Calculated values for films with (11-20) faces, mean nearest-neighbour distance and minimum direct gap

The following table gives calculated mean nearest-neighbour distance and minimum direct gap for 11 films with (11-20) faces. The calculations used PBEsol and were carried out in GPAW.

\begin{tabular}{lrrrr}
\hline
crystal & crystal structure & film & mean nearest-neighbour distance (Å) & minimum direct gap (eV) \\
\hline
GaInSbAs(11-20) & R3m & 10.8 Å & 2.54 & 0.6 \\
Cd2PCl(11-20) & R3m & 4.3 Å & 2.45 & 2.4 \\
Cd2TeS(11-20) & R3m & 8.7 Å & 2.55 & 1.4 \\
InBP2(11-20) & P3m1 & 3.6 Å & 2.03 & 0.8 \\
Si2GeC(11-20) & P3m1 & 7.0 Å & 1.98 & 0.4 \\
Zn2TeSe(11-20) & R3m & 4.1 Å & 2.42 & 2.4 \\
ZnS(11-20) & wurtzite & 7.6 Å & 2.26 & 2.7 \\
LiGaS2(11-20) & P3m1 & 15.2 Å & 2.26 & 1.3 \\
Tl3IBr2(11-20) & P-6m2 & 6.8 Å & 3.12 & 2.1 \\
GeC5(11-20) & P3m1 & 8.3 Å & 1.57 & 0.7 \\
GeTe(11-20) & R3m & 10.4 Å & 2.72 & 0.6 \\
\hline
\end{tabular}

In this table, mean nearest-neighbour distance and minimum direct gap show no clear relation to each other.